## Crystals of space group Cmm2: formation energy and band gap from calculation

We calculated the formation energy and band gap of 7 crystals of space group Cmm2 using PBE as implemented in GPAW. The table below collects the values.

```json
[
  {"crystal": "TaSi3Ge2C2", "formation energy (eV/atom)": 0.3226, "band gap (eV)": 0.00},
  {"crystal": "Sc2Al3In3N8", "formation energy (eV/atom)": -0.7887, "band gap (eV)": 1.55},
  {"crystal": "CrWO6", "formation energy (eV/atom)": -1.7802, "band gap (eV)": 0.89},
  {"crystal": "NbVMo2O8", "formation energy (eV/atom)": -2.1560, "band gap (eV)": 0.00},
  {"crystal": "ZrHfGe2O8", "formation energy (eV/atom)": -2.4312, "band gap (eV)": 2.29},
  {"crystal": "ZrHfSn2O8", "formation energy (eV/atom)": -2.5035, "band gap (eV)": 2.52},
  {"crystal": "ZrHfSi2O8", "formation energy (eV/atom)": -2.8271, "band gap (eV)": 2.92}
]
```

Broadly, the crystals with the higher formation energies were those with the smaller band gaps. The tendency did not hold for Sc2Al3In3N8 and NbVMo2O8. Although Sc2Al3In3N8 had the higher formation energy, −0.7887 eV/atom against −2.1560 eV/atom, its band gap was larger (1.55 eV against 0.00 eV). Averaged over the 3 crystals that contain zirconium, the band gap came to 2.58 eV. For the others it was 0.61 eV.